Calculated band gap, volume per atom, formation energy and effective electron mass for crystals that contain tin

This table holds the band gap, volume per atom, formation energy and effective electron mass of 9 crystals that contain tin, calculated with PBEsol in VASP 6.6.1.

```
crystal,band gap (eV),volume per atom (Å³),formation energy (eV/atom),electron mass (mₑ)
ZrHf4SnO12 (I222),3.9,24.307,-2.9459,0.943
MgSn3O4 (P2_1/m),0.4,15.304,-1.6346,0.347
GeSn5C6 (P31m),1.2,15.169,0.7006,0.125
WSnO5 (Pmn2_1),0.7,14.078,-1.8546,0.644
MgCdSi4Sn2O12 (C2),3.2,12.281,-2.3693,0.743
CaTi2SnO6 (Fm-3m),1.4,11.634,-2.7638,0.577
MgHgGeSnO6 (R3),1.3,11.416,-1.6818,0.211
MgSnO3 (Pca2_1),1.7,10.992,-2.1434,0.247
ZrGe2SnO8 (P-1),2.6,10.047,-2.0991,0.310
```

I get the largest effective electron mass for ZrHf4SnO12, at 0.943 mₑ, and the smallest effective electron mass for GeSn5C6, at 0.125 mₑ. As a rule in this table, a larger effective electron mass goes together with a lower formation energy. MgSn3O4 and MgSnO3 go against this. MgSn3O4 has the larger effective electron mass of the two, 0.347 mₑ compared with 0.247 mₑ, but its formation energy, -1.6346 eV/atom, is higher than the -2.1434 eV/atom of MgSnO3. Mean effective electron mass: 0.215 mₑ for the 3 crystals that contain germanium, 0.584 mₑ for the others.